The table below collects the net spin moment per atom and maximum atomic orbital moment for 9 crystals of four elements, computed with PBEsol+SOC in VASP. For the structures, we used ones already relaxed with HSE06, a separate method from the one used here. The mean atomic mass column isn't a calculated result, since it simply follows from the formula.

```
crystal	net moment per atom (μB)	mean atomic mass (u)	max. orbital moment of an atom (μB)
SrMnTeO6 (P312)	0.33	41	0.02
MnCu2SiS4 (Pmn2_1)	0.62	42	0.00
Ba2GaFe3O8 (P3)	1.07	46	0.02
MgMnW2O8 (P2)	0.42	48	0.01
La2InFeO6 (R-3)	0.50	54	0.02
Ba2LaRuO6 (P-1)	0.30	61	0.03
Ba2RuBiO6 (Fm-3m)	0.30	68	0.03
RuPb2BiO6 (Fm-3m)	0.29	82	0.05
CoAg2SiTe4 (I-4)	0.36	102	0.19
```

Of all the crystals here, Ba2GaFe3O8 gives the largest net spin moment per atom, 1.07 μB, and RuPb2BiO6 the smallest net spin moment per atom, 0.29 μB. Most of the time, the crystal with the larger net spin moment per atom is the one with the smaller maximum atomic orbital moment.

Not every pair fits. With 0.36 μB, CoAg2SiTe4 has a larger net spin moment per atom than Ba2LaRuO6 (0.30 μB), and still its maximum atomic orbital moment of 0.19 μB is larger than that of Ba2LaRuO6, 0.03 μB. Next, Ba2GaFe3O8 and MgMnW2O8 give us one more exception. Even though Ba2GaFe3O8 has the larger net spin moment per atom (1.07 μB, compared with 0.42 μB for MgMnW2O8), the maximum atomic orbital moment of Ba2GaFe3O8 is larger, at 0.02 μB against 0.01 μB. On average, the 3 crystals that contain ruthenium come to a net spin moment per atom of 0.30 μB, while the remaining crystals average 0.55 μB.

Here the calculations say nothing about whether each crystal can be made. Some of them exist only on paper.